# Carbon interstitials in crystals that contain molybdenum: density of states near the Fermi level and defect formation energy

For 9 carbon interstitials in crystals that contain molybdenum, the density of states near the Fermi level and defect formation energy given below were calculated with PBE, using VASP.

| crystal | crystal structure | defect | DOS within 0.4 eV of the Fermi level (states/eV per atom) | defect formation energy (eV) |
|---|---|---|---|---|
| NbRu6Mo | P4/mmm | C interstitial, +2% biaxial strain in the (001) plane, cell of 33 atoms | 0.921 | -1.0 |
| Zr3Mo3Bi2 | R32 | C interstitial, cell of 33 atoms | 0.676 | 0.6 |
| W3Mo | Cmmm | C interstitial, cell of 37 atoms | 0.550 | 1.7 |
| Mo2N | P6_3/mmc | C interstitial, cell of 25 atoms | 0.527 | -0.5 |
| NbAlMoC | P-6m2 | C interstitial, cell of 33 atoms | 0.470 | 0.8 |
| MoSiC2 | P6_3mc | C interstitial, cell of 33 atoms | 0.462 | 2.0 |
| TaMoN2 | P-3m1 | C interstitial, cell of 37 atoms | 0.363 | 4.1 |
| MoSi3C4 | P3m1 | C interstitial, cell of 33 atoms | 0.242 | 1.9 |
| MoSiGe | I4mm | C interstitial, cell of 28 atoms | 0.238 | 3.7 |

The table shows a tendency for the density of states near the Fermi level and the defect formation energy to vary in opposite directions. Although the C interstitial in Zr3Mo3Bi2 has a higher density of states near the Fermi level than the C interstitial in Mo2N (0.676 states/eV per atom and 0.527 states/eV per atom), its defect formation energy of 0.6 eV is higher than the -0.5 eV of the C interstitial in Mo2N.

Among the crystals, the 3 that contain silicon average 2.5 eV in defect formation energy, against 0.9 eV for the remainder. The defect formation energy ranges from -1.0 eV for the C interstitial in NbRu6Mo to 4.1 eV for the C interstitial in TaMoN2.